**Calculated lattice parameter b and lattice parameter a for crystals of space group Fmmm that contain boron**

For 9 crystals of space group Fmmm that contain boron, we calculated the lattice parameter b and lattice parameter a with PBE in Quantum ESPRESSO 7.5, and the results are collected below.

| crystal | b (Å) | a (Å) |
|---|---|---|
| FeCoB | 7.06 | 4.191 |
| FeNiB | 7.06 | 4.208 |
| MnFeB | 7.14 | 4.205 |
| FePtB | 7.31 | 4.607 |
| FeMoB | 7.49 | 4.542 |
| TiReB | 7.63 | 4.661 |
| NbReB | 7.77 | 4.845 |
| ReWB | 7.80 | 4.710 |
| TaReB | 7.82 | 4.853 |

Of all the entries, TaReB comes out with the largest lattice parameter a (4.853 Å) and FeCoB with the smallest lattice parameter a (4.191 Å). There is a general tendency here: where the lattice parameter a is larger, the lattice parameter b is usually larger as well. Comparing FeNiB and MnFeB shows an exception. The lattice parameter a is larger for FeNiB (4.208 Å) than for MnFeB (4.205 Å). The lattice parameter b, however, is smaller for FeNiB (7.06 Å) than for MnFeB (7.14 Å). Taking only the 4 crystals that contain rhenium, the mean lattice parameter a is 4.767 Å. For the others it is 4.351 Å.